Crystals of space group P4_2/m compared by maximum atomic spin moments

Below are the maximum atomic spin moments of 8 crystals of space group P4_2/m. They come from r2SCAN calculations in VASP 6.6.1. Structural relaxation was done separately, with PBE+U. Mean atomic masses are taken from the formula alone.

```
crystal,max. spin moment of an atom (μB),mean atomic mass (u)
K2Cr4O9,2.02,28.68
K2Mn4O9,2.73,29.46
FeOF,4.05,30.28
YFeF6,4.32,32.34
Rb2V4O9,1.05,34.58
Rb2Cr4O9,2.02,34.86
Rb2Mn4O9,2.74,35.65
Cs2Cr4O9,2.02,41.19
```

YFeF6 has the largest maximum atomic spin moment, 4.32 μB. Rb2V4O9 has the smallest maximum atomic spin moment, 1.05 μB. In this table, maximum atomic spin moment and mean atomic mass show no clear relation. The mean maximum atomic spin moment is 1.94 μB among the 3 crystals that contain rubidium and 3.03 μB among the remaining ones. Compare K2Mn4O9 and Rb2Mn4O9. Their maximum atomic spin moments, 2.73 μB and 2.74 μB, are almost equal. Their mean atomic masses, 29.46 u and 35.65 u, are clearly different.